The table below lists mean nearest-neighbour distance and Poisson's ratio for 15 crystals of two elements, all calculated with PBE+D4 in CP2K 2026.2.

| crystal | mean nearest-neighbour distance (Å) | Poisson's ratio |
|---|---|---|
| ZnAu (CsCl type) | 2.7229 | 0.42 |
| CdTe (zinc blende) | 2.8367 | 0.36 |
| CuI (wurtzite) | 2.6168 | 0.35 |
| InBi (Pmmn) | 3.1137 | 0.33 |
| GaP (rock salt) | 2.5494 | 0.33 |
| BaSr (CsCl type) | 4.2683 | 0.31 |
| InP (wurtzite) | 2.5562 | 0.30 |
| AlP (wurtzite) | 2.3592 | 0.27 |
| AlSb (zinc blende) | 2.6673 | 0.26 |
| MgCl2 (CdI2 type) | 2.5357 | 0.25 |
| As2Te3 (C2/m) | 2.7627 | 0.21 |
| As2Se3 (C2/m) | 2.5504 | 0.20 |
| Li2O (antifluorite) | 1.9898 | 0.16 |
| SiC (wurtzite) | 1.8784 | 0.16 |
| BP (wurtzite) | 1.9418 | 0.12 |

- The Poisson's ratio and the mean nearest-neighbour distance mostly rise together in this table.
- Against the trend, GaP combines a higher Poisson's ratio than As2Te3 (0.33 versus 0.21) with a smaller mean nearest-neighbour distance (2.5494 Å versus 2.7627 Å).
- In this set the Poisson's ratio is highest for ZnAu (0.42) and lowest for BP (0.12).